Table of minimum direct gaps for crystals of space group R3m

The table below lists the minimum direct gaps of 9 crystals of space group R3m, calculated with PBE in GPAW 26.7.0. All calculations used structures that had previously been relaxed with PBEsol. Unlike the other columns, the mean atomic mass is derived from the formula alone and not from the calculations.

```
crystal,mean atomic mass (u),minimum direct gap (eV)
Si3CO8,19,5.093
Hf3CO8,56,3.481
MgGa2O4,33,2.702
BaSrTi2O6,42,2.154
LiGaTeS,59,1.586
AlAgPt3O8,65,1.125
KGaTeS,67,0.750
GaInN2,53,0.250
GeSnTeSe,99,0.241
```

Crystals with a higher mean atomic mass tend to have a smaller minimum direct gap, although the relation is not strict. A counterexample is provided by Hf3CO8 and BaSrTi2O6. The former has the higher mean atomic mass, 56 u as opposed to 42 u, but the larger minimum direct gap, 3.481 eV as opposed to 2.154 eV. The comparison between LiGaTeS and GaInN2 yields an additional exception, since LiGaTeS combines the higher mean atomic mass (59 u versus 53 u) with a minimum direct gap that is larger than that of GaInN2 (1.586 eV versus 0.250 eV). Averaged over the 5 crystals that contain oxygen, the minimum direct gap is 2.911 eV. The average for the other crystals is 0.707 eV. The largest minimum direct gap in the table belongs to Si3CO8 (5.093 eV), whereas the smallest minimum direct gap is found for GeSnTeSe (0.241 eV).

The results say nothing about whether every crystal listed can be produced. Some of them are known only from calculations.